Overview of crystals that contain bismuth with calculated density and mean nearest-neighbour distance

This table gives calculated values, not measured ones: the density and mean nearest-neighbour distance of 9 crystals that contain bismuth, obtained with SevenNet-0+D3(BJ) in SevenNet. The mean atomic mass column derives from the formula of each crystal, not from the calculations.

\begin{tabular}{lrrr}
\hline
crystal & density (g/cm³) & mean atomic mass (u) & mean nearest-neighbour distance (Å) \\
\hline
AuBiCl4 (Cmmm) & 5.2 & 91.29 & 2.656 \\
Bi3SbTe6 (R3m) & 7.6 & 151.43 & 3.080 \\
Bi4Sb2Te9 (C2/m) & 7.5 & 148.52 & 3.063 \\
Al3BiO6 (R3) & 6.5 & 38.59 & 1.924 \\
KLiBi2O6 (R3) & 6.7 & 56.00 & 2.166 \\
Ba2Bi2O5 (P2\_1/c) & 7.6 & 85.85 & 2.238 \\
Y2Cu3BiO6 (C2/m) & 5.8 & 56.12 & 1.945 \\
LaScBi2O6 (R3) & 7.5 & 69.78 & 2.200 \\
Ba2TaBiO6 (Fm-3m) & 7.8 & 76.06 & 2.243 \\
\hline
\end{tabular}

In general, the mean atomic mass rises with the mean nearest-neighbour distance, although not in every case. KLiBi2O6 departs from this tendency: its mean nearest-neighbour distance is larger than that of Y2Cu3BiO6 (2.166 Å against 1.945 Å), yet its mean atomic mass is lower (56.00 u against 56.12 u). The largest mean nearest-neighbour distance belongs to Bi3SbTe6 (3.080 Å), the smallest to Al3BiO6 (1.924 Å).